# Calculated elastic constant C11 and maximum atomic spin moment of crystals that contain nickel

For 10 crystals that contain nickel, the table gives the elastic constant C11 and maximum atomic spin moment. These are calculated values, obtained with LDA in VASP.

```
crystal             C11 (GPa)  max. spin moment of an atom (μB)
NiPt3 (Cu3Au type)     388.61                               0.5
Ni3Pd (Cu3Au type)     323.56                               0.7
NiO (zinc blende)      196.07                               1.0
Fe2Ni (I4/mmm)         449.30                               2.1
FeCo2Ni (P4/mmm)       320.48                               2.3
MnZn2Ni (P4/mmm)       237.24                               2.4
FeCoNiPt (P4mm)        469.32                               2.5
Fe3Co2Ni (P4/mmm)      256.35                               2.6
FeNi3 (Cu3Au type)     345.64                               2.7
FeNiPt2 (P4/mmm)       377.21                               2.9
```

In this table the elastic constant C11 and the maximum atomic spin moment show no clear relation to each other. At 469.32 GPa, FeCoNiPt tops the table in elastic constant C11, while NiO sits at the bottom with 196.07 GPa.